The following table summarises maximum shift of a host atom and defect formation energy for 9 point defects in crystals that contain copper. The values were computed in VASP at the PBE level.

```
crystal     crystal structure                                                                               defect  max. shift of a host atom (Å)  defect formation energy (eV)
InCu2Ag3                P-6m2                                                  Cu-on-In antisite, cell of 24 atoms                           0.19                        -0.572
Cu2O                     Cmme  Cu vacancy (site 2 of 2), +2.4% biaxial strain in the (110) plane, cell of 23 atoms                           0.07                        -0.128
Sr2CuO3                  Immm                                                  Sr-on-Cu antisite, cell of 30 atoms                           0.25                        -1.016
AlCu                     R-3m                                                  Cu-on-Al antisite, cell of 36 atoms                           0.05                         0.095
YCu4Au                  F-43m                                                   Y-on-Cu antisite, cell of 24 atoms                           0.14                         1.269
Al7Cu                    Cmmm                         Cu-on-Al antisite (next to 11 Al and 1 Cu), cell of 32 atoms                           0.16                        -0.261
RbLiCu2Te2              P-3m1                                                  Te-on-Cu antisite, cell of 24 atoms                           0.48                         1.527
LaCuSeO                P4/nmm                                                         Se vacancy, cell of 31 atoms                           0.93                         2.465
AlInCu2O4               P-3m1                                                  Cu-on-In antisite, cell of 32 atoms                           0.08                         2.065
```

The maximum shift of a host atom is largest for the Se vacancy in LaCuSeO, with 0.93 Å, and smallest for the Cu-on-Al antisite in AlCu, with 0.05 Å. No clear relation between the maximum shift of a host atom and the defect formation energy is found in this table. If the table is divided, the 3 crystals that contain aluminium give a mean maximum shift of a host atom of 0.10 Å, and the others give 0.34 Å. All defects are taken as neutral. Their energies refer to exchange of atoms with the pure elements.